**Mean nearest-neighbour distance, formation energy and density of states near the Fermi level of crystals that contain selenium**

The table below lists the mean nearest-neighbour distance, formation energy and density of states near the Fermi level of 8 crystals that contain selenium, all calculated with AM05 in SIESTA.

\begin{tabular}{lrrr}
\hline
crystal & mean nearest-neighbour distance (Å) & formation energy (eV/atom) & DOS within 0.2 eV of the Fermi level (states/eV per atom) \\
\hline
K6SeC (R-3m) & 3.05 & 0.202 & 0.700 \\
Na6SeC (R-3m) & 2.67 & 0.186 & 0.451 \\
Na6SeC (P-6m2) & 2.68 & 0.152 & 0.221 \\
Au2GeSe3 (Imm2) & 2.49 & 0.080 & 0.385 \\
Li4Tl2SeC (R-3m) & 2.58 & 0.077 & 0.259 \\
Li6SeC (P-6m2) & 2.20 & -0.205 & 0.108 \\
Be2SeSO2 (R3m) & 1.91 & -0.603 & 0.175 \\
Ga2SeO2 (I4/mmm) & 2.22 & -0.965 & 0.192 \\
\hline
\end{tabular}

The highest density of states near the Fermi level in the table was found for K6SeC (0.700 states/eV per atom), the lowest density of states near the Fermi level for Li6SeC (0.108 states/eV per atom). Crystals with a higher formation energy mostly had a higher density of states near the Fermi level as well. The tendency did not hold for Li6SeC and Ga2SeO2. Although the formation energy of Li6SeC was higher (-0.205 eV/atom, compared with -0.965 eV/atom), its density of states near the Fermi level came out lower (0.108 states/eV per atom, compared with 0.192 states/eV per atom).